Below are 9 crystals that contain oxygen. For each, the table gives band gap and density, calculated with r2SCAN in the unnamed plane-wave code.

| crystal | band gap (eV) | density (g/cm³) |
|---|---|---|
| ZrW3O8 (P2/m) | 0.000 | 9.3 |
| ZrNbPb2O6 (Pmm2) | 0.000 | 8.2 |
| PaO2 (fluorite) | 0.000 | 10.9 |
| Zr4TiO10 (Immm) | 2.242 | 6.0 |
| Cs6Br4O (R-3c) | 2.337 | 3.9 |
| Ca2ZnWO6 (I4/m) | 3.397 | 6.0 |
| LaLuZr2O7 (Imma) | 3.625 | 6.8 |
| BaAl2O4 (P6_322) | 4.543 | 4.1 |
| BaSc2B2O7 (R32) | 4.641 | 2.8 |

PaO2 has the highest density in the table, at 10.9 g/cm³. BaSc2B2O7 has the lowest density, at 2.8 g/cm³. Look at band gap and density side by side. A larger band gap usually comes with a lower density. Not every crystal fits. LaLuZr2O7 has a larger band gap than Cs6Br4O (3.625 eV against 2.337 eV), but a higher density (6.8 g/cm³ against 3.9 g/cm³).